### A table of densities of states near the Fermi level for crystals of the Cu3Au type

Using revPBE as implemented in SIESTA, we computed the densities of states near the Fermi level of 7 crystals of the Cu3Au type, and the table shows them side by side. The structures themselves come from an earlier relaxation with PBE. One column stands apart: the mean atomic mass follows from the composition, not from the calculations.

| crystal | mean atomic mass (u) | DOS within 0.2 eV of the Fermi level (states/eV per atom) |
|---|---|---|
| AlNi3 | 50.77 | 1.03 |
| FePt3 | 160.27 | 0.98 |
| Ti3Sn | 65.58 | 1.41 |
| Zr3Al | 75.16 | 0.72 |
| FeNi3 | 57.98 | 0.71 |
| FeCo3 | 58.16 | 1.01 |
| Co3W | 90.16 | 0.97 |

In this table, mean atomic mass and density of states near the Fermi level show no clear relation. The highest density of states near the Fermi level in the table belongs to Ti3Sn, at 1.41 states/eV per atom, and the lowest density of states near the Fermi level to FeNi3, at 0.71 states/eV per atom. With mean atomic masses of 57.98 u and 58.16 u, FeNi3 and FeCo3 are almost level in mean atomic mass, but not in density of states near the Fermi level, where they reach 0.71 states/eV per atom and 1.01 states/eV per atom.